Computed effective hole mass, lattice parameter c and volume per atom for a set of crystals of space group Cm that contain sulfur

We begin with a table of 10 crystals of space group Cm that contain sulfur and their effective hole mass, lattice parameter c and volume per atom. The values come from calculations with HSE06, carried out in VASP.

```
crystal      hole mass (mₑ)  c (Å)  volume per atom (Å³)
GaAgHg2Se3S           0.227  7.152                  26.4
Cu2HgSiTe3S           0.253  7.075                  25.9
Ag2HgSiTe3S           0.257  7.444                  29.8
Cu2HgSnSeS3           0.272  6.838                  22.4
GaAgHg2SeS3           0.333  6.991                  24.7
ZnIn2Se3S             0.388  5.669                  26.8
ZnIn2SeS3             0.469  5.531                  25.1
Li2HgSiTe3S           0.701  7.318                  27.8
AlGa3Te2S4            1.666  7.124                  26.1
Al3GaTe2S4            1.694  7.114                  25.8
```

The lattice parameter c ranges from 5.531 Å for ZnIn2SeS3 to 7.444 Å for Ag2HgSiTe3S. If we compare the lattice parameter c with the volume per atom, we see a general tendency for a larger lattice parameter c to come with a larger volume per atom. We should not read too much into this tendency. For Al3GaTe2S4 the lattice parameter c is 7.114 Å and for ZnIn2Se3S it is 5.669 Å, so Al3GaTe2S4 has the larger lattice parameter c. Its volume per atom, however, is smaller, at 25.8 Å³ against 26.8 Å³. Cu2HgSnSeS3 and ZnIn2SeS3 also go against the tendency. Cu2HgSnSeS3 has the larger lattice parameter c of the two, 6.838 Å compared with 5.531 Å, but its volume per atom of 22.4 Å³ is smaller than the 25.1 Å³ of ZnIn2SeS3. Among the crystals, 5 contain selenium. Their mean lattice parameter c is 6.436 Å, against 7.215 Å for the other crystals. The calculations describe each crystal as if it existed, but they do not show that it can be made, and some of these crystals exist only on paper.